The following table holds calculated values. It gives the minimum direct gaps for 11 crystals that contain phosphorus. The calculations used HSE06 in VASP. Before these calculations, the structures were relaxed with another method. That method was PBE. Mean atomic mass comes directly from the formula. The calculations do not produce it.

```
crystal,minimum direct gap (eV),mean atomic mass (u)
AlTlAsP (P3m1),0.21,84.3
GaIn3P4 (R3m),1.18,67.3
CaCdPCl (Pmm2),0.81,54.7
MgSnP2 (P3m1),0.28,51.2
AlGaInP3 (P3m1),1.86,50.7
AlGa4P5 (R3m),2.59,46.1
Mg2PBr (P3m1),2.63,39.9
Mg3AsP (Cmme),1.28,35.8
Li2TaPO6 (P4/m),4.30,32.2
MgSiP2 (Pna2_1),2.69,28.6
AlPO4 (P3_221),7.53,20.3
```

- As a rule, a larger minimum direct gap goes with a lower mean atomic mass in this table.
- Compare GaIn3P4 with MgSnP2. The minimum direct gap is larger for GaIn3P4 (1.18 eV against 0.28 eV). The mean atomic mass is higher for GaIn3P4 (67.3 u against 51.2 u). This runs against the tendency.
- AlGa4P5 and Mg3AsP form another exception. AlGa4P5 has the larger minimum direct gap, at 2.59 eV against 1.28 eV. Yet its mean atomic mass is higher, at 46.1 u against 35.8 u.
- The minimum direct gap ranges from 0.21 eV for AlTlAsP to 7.53 eV for AlPO4.